The following 9 crystals of three elements are shown with density of states near the Fermi level, degree of spin polarisation near the Fermi level and maximum atomic spin moment. The calculations used PBE and were run in GPAW 26.7.0. The structures were relaxed with PBEsol before these calculations. The mean atomic mass needs no calculation. The formula alone fixes it.

```
crystal,structure,DOS within 0.2 eV of the Fermi level (states/eV per atom),degree of spin polarisation (%),max. spin moment of an atom (μB),mean atomic mass (u)
ZnCrSi,C2,0.812,7,1.02,48
Mn3CoB4,Pm,0.544,18,1.76,33
MoTeO4,Cmmm,0.265,97,1.63,48
Co2NiPt,Pmmm,1.067,70,1.77,93
TiAlCo2,P4/mmm,0.568,32,0.47,48
TiNbO4,P-4m2,0.685,89,0.42,34
Ce2AsO2,I4/mmm,1.843,91,0.43,77
Fe2Co3Pd3,P4mm,0.756,58,2.93,76
VFeB8,P2/m,0.257,29,0.26,19
```

Of these crystals, Ce2AsO2 has the highest density of states near the Fermi level, at 1.843 states/eV per atom. VFeB8 has the lowest density of states near the Fermi level, at 0.257 states/eV per atom. A higher mean atomic mass goes with a higher density of states near the Fermi level in most cases here.

An exception is MoTeO4. It has a higher mean atomic mass than TiNbO4 (48 u and 34 u), yet a lower density of states near the Fermi level (0.265 states/eV per atom and 0.685 states/eV per atom). Ce2AsO2 and Fe2Co3Pd3 nearly match in mean atomic mass, at 77 u and 76 u. They differ clearly in density of states near the Fermi level, at 1.843 states/eV per atom and 0.756 states/eV per atom.